Minimum direct gap and Debye temperature of crystals that contain mercury

The following table gives calculated minimum direct gap and Debye temperature for 19 crystals that contain mercury. The calculations used PBE and were carried out with VASP. The mean atomic mass is not a calculated result. It follows directly from the chemical formula.

```
crystal            structure  minimum direct gap (eV)  elastic Debye temperature (K)  mean atomic mass (u)
MgHgTe2               P6_3mc                     0.22                         150.07                120.02
MgZn2Hg3S6              P3m1                     0.36                         217.63                 79.10
HgF2                fluorite                     0.90                         158.89                 79.53
Zn2CdHg3S6              P3m1                     0.21                         206.54                 86.44
ZnCdHgS3                  Cm                     0.64                         225.83                 79.09
Zn3HgSe4                P3m1                     0.15                         216.96                 89.08
Zn3HgSeS3               P3m1                     0.74                         256.16                 71.49
ZnCd2HgS4               P3m1                     0.62                         216.90                 77.38
Mg3HgS4                 P3m1                     1.27                         264.60                 50.22
Be2HgTe2Se             I-4m2                     0.67                         238.53                 92.13
ZnCdHgTe3                 Cm                     0.15                         163.33                126.86
Zn2Hg2SeS3              Pmm2                     0.27                         217.22                 88.39
Be3HgO4                I-42m                     1.79                         535.63                 36.45
MgHgSe2                 P3m1                     0.26                         175.94                 95.71
Cd2HgS3                 Imm2                     0.47                         197.06                 86.93
Hg2As3I                 C2/c                     0.72                         156.20                125.47
BeHgS2                   R3m                     0.82                         268.71                 68.43
RbHgF3      cubic perovskite                     2.65                         197.25                 68.61
Zn4HgTeSe4              Imm2                     0.37                         221.83                 90.56
```

Across the table, the mean atomic mass mostly falls as the Debye temperature rises, though not in every case. The tendency does not hold for Be2HgTe2Se and RbHgF3. Although the Debye temperature of Be2HgTe2Se is higher (238.53 K compared with 197.25 K), its mean atomic mass, 92.13 u, is higher than that of RbHgF3, 68.61 u.

A further exception concerns Zn4HgTeSe4 and HgF2. Zn4HgTeSe4 has the higher Debye temperature (221.83 K against 158.89 K), yet its mean atomic mass is higher (90.56 u against 79.53 u). Although their Debye temperature is almost equal, 158.89 K for HgF2 and 156.20 K for Hg2As3I, the mean atomic mass differs markedly: 79.53 u against 125.47 u.